## Crystals of space group P4/mmm and their minimum direct gaps

I calculated the minimum direct gaps of 13 crystals of space group P4/mmm with G0W0@PBE, running VASP, and set out the values in the table below. The atomic positions and cell shapes are those obtained by an earlier relaxation with LDA. The mean atomic mass in the table is not a result of the calculations. It follows directly from the chemical formula.

| crystal | minimum direct gap (eV) | mean atomic mass (u) |
|---|---|---|
| CsBr2F | 4.298 | 77.9 |
| ScTaPb2O6 | 2.874 | 73.6 |
| BaZr2PbO6 | 4.503 | 62.3 |
| Ba2HfTiO6 | 4.029 | 59.7 |
| Ba2ScTaO6 | 2.575 | 59.7 |
| NaBr2F | 2.832 | 50.4 |
| BaSrZr2O6 | 5.022 | 50.3 |
| ScInN2 | 1.771 | 46.9 |
| BaSrTi2O6 | 3.341 | 41.7 |
| KLaTi2O6 | 3.613 | 37.0 |
| BaCaTi2O6 | 3.647 | 36.9 |
| MgZnO2 | 4.978 | 30.4 |
| TiOF2 | 4.229 | 25.5 |

For these crystals, mean atomic mass and minimum direct gap seem to vary independently of one another. Of the crystals in the table, BaSrZr2O6 has the largest minimum direct gap, 5.022 eV, and ScInN2 the smallest, 1.771 eV.

The mean atomic mass hardly distinguishes NaBr2F from BaSrZr2O6, being 50.4 u and 50.3 u respectively. Their minimum direct gap does: 2.832 eV for NaBr2F, 5.022 eV for BaSrZr2O6. If I take only the 3 crystals that contain scandium, the mean minimum direct gap comes to 2.407 eV. The remaining crystals give a mean of 4.049 eV.